The following table collects band gap, effective hole mass and effective electron mass for 9 crystals that contain selenium. These are calculated values, obtained with r2SCAN using VASP. Before these calculations, the structures had been relaxed with another method, rev-vdW-DF2. The mean atomic mass in the table is not a result of the calculations. It follows directly from the formula.

```json
[
  {"crystal": "HfPtSe2S2 (Pm)", "band gap (eV)": 0.69, "mean atomic mass (u)": 99.27, "hole mass (mₑ)": 0.812, "electron mass (mₑ)": 0.51},
  {"crystal": "Pd2Pt2TeSe6S (P1)", "band gap (eV)": 0.33, "mean atomic mass (u)": 103.04, "hole mass (mₑ)": 0.585, "electron mass (mₑ)": 0.42},
  {"crystal": "GaBiTeSe2 (Cm)", "band gap (eV)": 0.51, "mean atomic mass (u)": 112.85, "hole mass (mₑ)": 0.274, "electron mass (mₑ)": 0.34},
  {"crystal": "Ge2SnTeSe2 (P3m1)", "band gap (eV)": 0.45, "mean atomic mass (u)": 91.59, "hole mass (mₑ)": 0.112, "electron mass (mₑ)": 0.33},
  {"crystal": "Mg2CdSn5Se8 (Pm)", "band gap (eV)": 0.91, "mean atomic mass (u)": 86.65, "hole mass (mₑ)": 1.014, "electron mass (mₑ)": 0.28},
  {"crystal": "Ge4Se3S (Pc)", "band gap (eV)": 0.98, "mean atomic mass (u)": 69.94, "hole mass (mₑ)": 0.508, "electron mass (mₑ)": 0.24},
  {"crystal": "Ge4Se3S (Cmc2_1)", "band gap (eV)": 0.97, "mean atomic mass (u)": 69.94, "hole mass (mₑ)": 0.383, "electron mass (mₑ)": 0.23},
  {"crystal": "GeSnTeSe (Pmc2_1)", "band gap (eV)": 0.55, "mean atomic mass (u)": 99.48, "hole mass (mₑ)": 0.310, "electron mass (mₑ)": 0.18},
  {"crystal": "GeBi2Te3Se (R3m)", "band gap (eV)": 0.43, "mean atomic mass (u)": 136.05, "hole mass (mₑ)": 0.174, "electron mass (mₑ)": 0.17}
]
```

Of all the crystals listed, Ge4Se3S (Pc) has the largest band gap, at 0.98 eV. The smallest band gap belongs to Pd2Pt2TeSe6S, at 0.33 eV. The mean atomic mass and the band gap tend to move in opposite directions: where the mean atomic mass is higher, the band gap is mostly smaller. An exception is GeSnTeSe. Its mean atomic mass (99.48 u) is higher than that of Ge2SnTeSe2 (91.59 u), while its band gap (0.55 eV) is larger than that of Ge2SnTeSe2 (0.45 eV).